Table of mean nearest-neighbour distance, density and formation energy for crystals that contain scandium

The table lists the mean nearest-neighbour distance, density and formation energy of 13 crystals that contain scandium, as calculated with PET-OMat-S in UPET. Unlike the other columns, the mean atomic mass is derived directly from the formula rather than calculated. These results do not indicate whether every crystal listed can be made, and some of the crystals exist only on paper.

```json
[
  {"crystal": "ScIn2N3 (P-3m1)", "mean nearest-neighbour distance (Å)": 2.3091, "mean atomic mass (u)": 52.8, "density (g/cm³)": 7.0, "formation energy (eV/atom)": -0.465},
  {"crystal": "ScZr2InN4 (Cmmm)", "mean nearest-neighbour distance (Å)": 2.2867, "mean atomic mass (u)": 49.8, "density (g/cm³)": 6.8, "formation energy (eV/atom)": -1.251},
  {"crystal": "Sc2Al2InN5 (R3m)", "mean nearest-neighbour distance (Å)": 2.1641, "mean atomic mass (u)": 32.9, "density (g/cm³)": 5.2, "formation energy (eV/atom)": -1.132},
  {"crystal": "Sc2GaInN4 (Pmmm)", "mean nearest-neighbour distance (Å)": 2.2115, "mean atomic mass (u)": 41.3, "density (g/cm³)": 5.9, "formation energy (eV/atom)": -0.864},
  {"crystal": "BaScIr6Si4 (P6/mmm)", "mean nearest-neighbour distance (Å)": 2.5683, "mean atomic mass (u)": 120.7, "density (g/cm³)": 11.8, "formation energy (eV/atom)": -0.672},
  {"crystal": "ScAlSi (P-6m2)", "mean nearest-neighbour distance (Å)": 2.5901, "mean atomic mass (u)": 33.3, "density (g/cm³)": 3.1, "formation energy (eV/atom)": -0.445},
  {"crystal": "Sc2HfNbAg4 (Pmm2)", "mean nearest-neighbour distance (Å)": 2.9141, "mean atomic mass (u)": 99.1, "density (g/cm³)": 8.5, "formation energy (eV/atom)": 0.011},
  {"crystal": "Sc2AlInN4 (C2)", "mean nearest-neighbour distance (Å)": 2.1613, "mean atomic mass (u)": 36.0, "density (g/cm³)": 5.3, "formation energy (eV/atom)": -1.127},
  {"crystal": "Lu3ScOs8 (P3m1)", "mean nearest-neighbour distance (Å)": 2.7453, "mean atomic mass (u)": 174.3, "density (g/cm³)": 16.6, "formation energy (eV/atom)": -0.394},
  {"crystal": "Sc3GaN4 (I4/mmm)", "mean nearest-neighbour distance (Å)": 2.2144, "mean atomic mass (u)": 32.6, "density (g/cm³)": 4.8, "formation energy (eV/atom)": -1.440},
  {"crystal": "Y2ScN3 (Immm)", "mean nearest-neighbour distance (Å)": 2.3550, "mean atomic mass (u)": 44.1, "density (g/cm³)": 5.4, "formation energy (eV/atom)": -1.799},
  {"crystal": "ScCu2 (I4_1/amd)", "mean nearest-neighbour distance (Å)": 2.6965, "mean atomic mass (u)": 57.3, "density (g/cm³)": 6.3, "formation energy (eV/atom)": -0.143},
  {"crystal": "ScGaIn2N4 (I-4m2)", "mean nearest-neighbour distance (Å)": 2.1993, "mean atomic mass (u)": 50.0, "density (g/cm³)": 6.9, "formation energy (eV/atom)": -0.302}
]
```

With 16.6 g/cm³, the density of Lu3ScOs8 is the highest in the table. That of ScAlSi, 3.1 g/cm³, is the lowest. Crystals with a higher mean atomic mass tend to have a higher density as well.

The tendency is not followed by ScCu2 and ScGaIn2N4. Although the mean atomic mass of ScCu2 is higher (57.3 u against 50.0 u), its density is lower than that of ScGaIn2N4 (6.3 g/cm³ against 6.9 g/cm³). Although the atoms of ScCu2 are heavier on average than those of ScGaIn2N4, ScCu2 is the less dense of the two. This is because its atoms take up more room, with a volume per atom of 15.2 Å³ compared with 12.0 Å³. For the 3 crystals that contain aluminium, the mean density amounts to 4.5 g/cm³. For all others it is 8.0 g/cm³.